Point defects in crystals that contain chlorine, calculated gap between filled and empty levels and maximum atomic spin moment

Below are gap between filled and empty levels and maximum atomic spin moment of 9 point defects in crystals that contain chlorine. All values were calculated with LAK in VASP. Structures had been relaxed with r2SCAN before these calculations.

```
crystal      crystal structure                             defect  gap between filled and empty levels (eV)  max. spin moment of an atom (μB)
K2BrCl                    R-3m         Se-doped, cell of 28 atoms                                      1.24                               0.5
CdCl2                        –                      25% Sb, sheet                                      1.68                               0.4
KSn2Cl5                 I4/mcm                             25% In                                      1.01                               0.4
LaBi2ClO4               P4/mmm  Cl interstitial, cell of 33 atoms                                      0.00                               0.1
Mg4AsBr3Cl2              P-62m         Te-doped, cell of 30 atoms                                      0.90                               0.5
Rb3Cr2Cl9             P6_3/mmc         Br-doped, cell of 28 atoms                                      2.59                               2.9
Na3ClO                   Pm-3m         Pb-doped, cell of 40 atoms                                      0.00                               0.3
SrCl2                 fluorite       Sr vacancy, cell of 23 atoms                                      0.00                               0.2
CaCl2                 fluorite       Cl vacancy, cell of 23 atoms                                      0.81                               0.0
```

A larger maximum atomic spin moment is mostly found in crystals whose gap between filled and empty levels is larger. Compare CdCl2 with 25% Sb and Te-doped Mg4AsBr3Cl2: the gap between filled and empty levels is larger for CdCl2 with 25% Sb (1.68 eV, against 0.90 eV), but the maximum atomic spin moment is smaller (0.4 μB, against 0.5 μB).